Band gap and electron affinity for a set of films with (11-20) faces

Below are the calculated band gap and electron affinity of 13 films with (11-20) faces. All values were obtained with PBEsol in GPAW 26.7.0. The geometries used here had been relaxed with PBE.

| crystal | crystal structure | film | band gap (eV) | electron affinity (eV) |
|---|---|---|---|---|
| MgBeO2(11-20) | P3m1 | 4.5 Å | 3.27 | 2.3 |
| Zn3Se2S(11-20) | P3m1 | 4.0 Å | 2.75 | 3.2 |
| SrPbTe2(11-20) | R-3m | 4.7 Å | 2.19 | 2.7 |
| AlGaAsN(11-20) | R3m | 3.6 Å | 2.02 | 3.6 |
| GaP(11-20) | wurtzite | 3.9 Å | 1.96 | 3.9 |
| AlGa2SbP2(11-20) | P3m1 | 4.1 Å | 1.71 | 3.8 |
| Be2Cd2TeS3(11-20) | P3m1 | 7.8 Å | 1.68 | 3.7 |
| GaAuTe2(11-20) | R3m | 4.5 Å | 1.52 | 3.9 |
| CaBe2CS(11-20) | P3m1 | 3.4 Å | 1.18 | 1.7 |
| Ga2PN(11-20) | R3m | 7.1 Å | 0.95 | 4.4 |
| BP(11-20) | wurtzite | 14.4 Å | 0.74 | 4.5 |
| Sn3Te2Se(11-20) | P-3m1 | 8.9 Å | 0.65 | 3.9 |
| ZnHgBiBr(11-20) | P3m1 | 9.4 Å | 0.49 | 4.2 |

As a rule, though with exceptions, the crystals with a larger electron affinity have a smaller band gap. The tendency does not hold for AlGaAsN(11-20) and CaBe2CS(11-20). The electron affinity of AlGaAsN(11-20) is larger, 3.6 eV against 1.7 eV, but its band gap, 2.02 eV, is larger than that of CaBe2CS(11-20), 1.18 eV. The largest band gap in the table belongs to MgBeO2(11-20), at 3.27 eV. The smallest band gap belongs to ZnHgBiBr(11-20), at 0.49 eV.